Calculated electron affinity and minimum direct gap of films with (001) faces

Using PBEsol as implemented in VASP, the electron affinity and minimum direct gap of 6 films with (001) faces were calculated. The results are shown below.

```
crystal         crystal structure                     film  electron affinity (eV)  minimum direct gap (eV)
Si2Sn3O10(001)                  –   8 Å, Si at the surface                   7.112                      0.7
PbI2(001)                  rutile                    7.1 Å                   4.065                      1.6
Si(001)                      C2/m         14.1 Å, H-capped                   4.080                      0.9
Sr4H7Br(001)                    –  14 Å, Br at the surface                   2.784                      3.4
HfTiO4(001)               P-42_1m                   12.3 Å                   2.738                      2.6
Sn(001)                   diamond         13.1 Å, H-capped                   4.354                      0.3
```

Si2Sn3O10(001) shows the largest electron affinity in the table (7.112 eV), while the smallest belongs to HfTiO4(001) (2.738 eV). Taken as a whole, the table shows a tendency for the minimum direct gap to be smaller in crystals whose electron affinity is larger. Not every pair follows the pattern. For Si2Sn3O10(001) and Sn(001), the electron affinities are 7.112 eV and 4.354 eV, so Si2Sn3O10(001) has the larger electron affinity, yet the minimum direct gaps are 0.7 eV and 0.3 eV, and the minimum direct gap of Si2Sn3O10(001) is the larger one.